# Computed formation energy, density and volume per atom for crystals of space group R-3m that contain nitrogen

I calculated the formation energy, density and volume per atom of 15 crystals of space group R-3m that contain nitrogen with SevenNet-l3i5 in SevenNet, and the table below lists the results. Mean atomic masses follow from the formulas alone.

| crystal | formation energy (eV/atom) | mean atomic mass (u) | density (g/cm³) | volume per atom (Å³) |
|---|---|---|---|---|
| Hf4C3N | −1.245 | 96 | 12.8 | 12.37 |
| HfGeN2 | −0.552 | 70 | 8.8 | 13.13 |
| Sc2Hf2InN5 | −1.495 | 63 | 8.2 | 12.84 |
| GaInN2 | 0.197 | 53 | 7.7 | 11.43 |
| VMnN2 | −0.693 | 33 | 6.4 | 8.75 |
| ZrGe5N8 | −0.135 | 40 | 6.1 | 10.96 |
| ZrGeN2 | −0.414 | 48 | 5.9 | 13.47 |
| ZrTi3N4 | −1.723 | 36 | 5.9 | 10.24 |
| Y2ScGaN4 | −1.308 | 44 | 5.7 | 12.71 |
| TiGeN2 | −0.373 | 37 | 5.4 | 11.38 |
| Sc3InN4 | −1.391 | 38 | 5.3 | 11.90 |
| Ti4AlN5 | −1.651 | 29 | 5.1 | 9.48 |
| Ba2BrN | −1.267 | 92 | 5.0 | 30.33 |
| Sc3AlN4 | −1.719 | 27 | 4.2 | 10.75 |
| ScAlN2 | −1.516 | 25 | 4.2 | 9.98 |

- Ba2BrN has the largest volume per atom in the table (30.33 Å³), and VMnN2 has the smallest volume per atom (8.75 Å³).
- Crystals with a larger volume per atom mostly have a higher mean atomic mass as well, though not in every case.
- ZrGeN2 and Hf4C3N do not fit the trend: volume per atom 13.47 Å³ against 12.37 Å³, yet mean atomic mass 48 u against 96 u, so the mean atomic mass of ZrGeN2 is lower.
- Going down the group in the series TiGeN2 11.38 Å³, ZrGeN2 13.47 Å³, HfGeN2 13.13 Å³, the volume per atom neither rises nor falls all the way.